## Defect formation energy, gap between filled and empty levels and maximum atomic spin moment of point defects in crystals that contain sulfur

I run PBE calculations in GPAW 26.7.0 for 7 point defects in crystals that contain sulfur, and the table shows the resulting defect formation energy, gap between filled and empty levels and maximum atomic spin moment.

\begin{tabular}{lrrrrr}
\hline
crystal & crystal structure & defect & defect formation energy (eV) & gap between filled and empty levels (eV) & max. spin moment of an atom (μB) \\
\hline
HfTiS4 & Pc & Ti interstitial, cell of 25 atoms & -1.44 & 0.000 & 0.4 \\
Mn2AsPS6 & – & S vacancy (next to 1 P), sheet, cell of 29 atoms & 0.73 & 0.000 & 3.3 \\
ZnIn2S4 & spinel & Zn-on-In antisite, cell of 28 atoms & 1.30 & 0.000 & 0.1 \\
CsGaS2 & C2/c & Ga vacancy, cell of 31 atoms & 4.00 & 0.037 & 0.2 \\
AlGaS3 & C2/m & S-on-Al antisite, cell of 30 atoms & 4.82 & 0.187 & 0.2 \\
WMo2Se4S2 & – & W-on-Se antisite (next to 1 Mo and 2 W), sheet, cell of 27 atoms & 6.17 & 0.000 & 1.0 \\
BaPbS2O8 & Pmc2\_1 & S vacancy (site 2 of 2), cell of 23 atoms & 8.39 & 0.377 & 0.6 \\
\hline
\end{tabular}

The defect formation energy is highest for the S vacancy in BaPbS2O8, at 8.39 eV, and lowest for the Ti interstitial in HfTiS4, at -1.44 eV. On the whole, the gap between filled and empty levels rises with the defect formation energy: where the defect formation energy is higher, the gap between filled and empty levels tends to be larger too. Compare the W-on-Se antisite in WMo2Se4S2 with the Ga vacancy in CsGaS2. The defect formation energy is 6.17 eV for the W-on-Se antisite in WMo2Se4S2 and 4.00 eV for the Ga vacancy in CsGaS2. The gap between filled and empty levels is 0.000 eV and 0.037 eV. So the W-on-Se antisite in WMo2Se4S2 has the higher defect formation energy and yet the smaller gap between filled and empty levels.

The defects are neutral, and their energies refer to atoms exchanged with the pure elements.